# Table of density of states near the Fermi level, volume per atom and degree of spin polarisation near the Fermi level for crystals of three elements

Listed here are density of states near the Fermi level, volume per atom and degree of spin polarisation near the Fermi level for 12 crystals of three elements. They were obtained from calculations with SIESTA 5.4.2 at the LDA level. The column of mean atomic mass is included for reference and is determined by composition alone.

\begin{tabular}{lrrrrr}
\hline
crystal & structure & mean atomic mass (u) & DOS within 0.2 eV of the Fermi level (states/eV per atom) & volume per atom (Å³) & degree of spin polarisation (\%) \\
\hline
NbVO4 & I-4m2 & 34.6 & 0.6 & 11.63 & 89 \\
CaFeO2 & P4/mmm & 32.0 & 0.4 & 10.84 & 55 \\
NbVSe4 & P-6m2 & 76.6 & 0.7 & 20.08 & 16 \\
FeNiPt & P3m1 & 103.2 & 0.9 & 12.24 & 55 \\
Mn4Te3Se & Pm-3m & 85.2 & 0.8 & 20.30 & 50 \\
MnNi2Sn & Heusler & 72.8 & 0.7 & 12.75 & 29 \\
CoCu2Sn & Heusler & 76.2 & 0.8 & 12.96 & 28 \\
KCoF3 & cubic perovskite & 31.0 & 0.9 & 12.40 & 94 \\
MgCoO2 & R-3m & 28.8 & 0.7 & 8.91 & 100 \\
Sr2CrO4 & I4/mmm & 41.6 & 0.4 & 12.25 & 86 \\
ZnCoTe2 & R3m & 94.9 & 0.8 & 23.72 & 5 \\
Fe4Co3Ni & Cmmm & 57.4 & 0.9 & 10.59 & 59 \\
\hline
\end{tabular}

- Crystals with a higher mean atomic mass tend to have a lower degree of spin polarisation near the Fermi level, though not in every case.
- FeNiPt and CoCu2Sn do not follow this tendency. FeNiPt has the higher mean atomic mass (103.2 u against 76.2 u), but its degree of spin polarisation near the Fermi level (55 %) is higher than that of CoCu2Sn (28 %).
- Of the crystals listed, MgCoO2 has the highest degree of spin polarisation near the Fermi level, at 100 %, and ZnCoTe2 the lowest, at 5 %.
- A mean degree of spin polarisation near the Fermi level of 82 % is found for the 4 crystals that contain oxygen, and one of 42 % for the rest.